Calculated band gap, maximum zone-centre phonon frequency without LO shift, mean nearest-neighbour distance and minimum optical phonon frequency of crystals that contain scandium

The table below lists the band gap, maximum zone-centre phonon frequency without LO shift, mean nearest-neighbour distance and minimum optical phonon frequency of 16 crystals that contain scandium, all calculated with PBEsol in the unnamed code.

| crystal | band gap (eV) | max. phonon at Γ, no LO shift (cm⁻¹) | mean nearest-neighbour distance (Å) | min. optical phonon at Γ (cm⁻¹) |
|---|---|---|---|---|
| Sc2BN3 (P4/mmm) | 0.00 | 925.5 | 1.87 | −641.16 |
| KScZr2O6 (P4/mmm) | 1.70 | 830.1 | 2.18 | −278.92 |
| ScNbSn2O6 (P4/mmm) | 1.05 | 749.0 | 2.13 | −222.49 |
| ScAu2 (cubic Laves) | 0.00 | 239.6 | 2.87 | −53.42 |
| Sc4CoIr7 (C2/m) | 0.00 | 284.6 | 2.66 | −45.39 |
| Na3ScAs2 (Cmmm) | 0.00 | 243.6 | 2.76 | −30.40 |
| ScCdGe (P6_3mc) | 0.00 | 228.8 | 2.78 | 15.16 |
| La2ScGaO6 (P2_1/c) | 4.29 | 673.4 | 2.08 | 86.54 |
| ScVO4 (I4_1/amd) | 2.61 | 923.0 | 1.77 | 100.01 |
| Sc6Al2O (Fm-3m) | 0.00 | 456.3 | 2.37 | 106.06 |
| ScTaMnCo (P4mm) | 0.00 | 288.4 | 2.61 | 109.10 |
| YScAl2O6 (P-3m1) | 3.87 | 813.0 | 1.92 | 121.00 |
| Sc2Si2O7 (C2/m) | 4.43 | 1129.3 | 1.71 | 136.42 |
| Sc3InC (Pm-3m) | 0.00 | 450.6 | 2.44 | 140.59 |
| Y2ScAlO6 (R3) | 4.43 | 641.2 | 2.02 | 156.60 |
| LuSc4N5 (I4/m) | 0.00 | 565.9 | 2.22 | 191.90 |

Within this set, the minimum optical phonon frequency and the band gap do not follow each other in any clear way. With 191.90 cm⁻¹, LuSc4N5 shows the highest minimum optical phonon frequency of the set, whereas Sc2BN3, at −641.16 cm⁻¹, shows the lowest minimum optical phonon frequency.

As a rule, the band gaps obtained with PBEsol are smaller than measured band gaps. In the table, negative phonon frequencies stand for imaginary frequencies, which indicate that the structure is not stable in this form.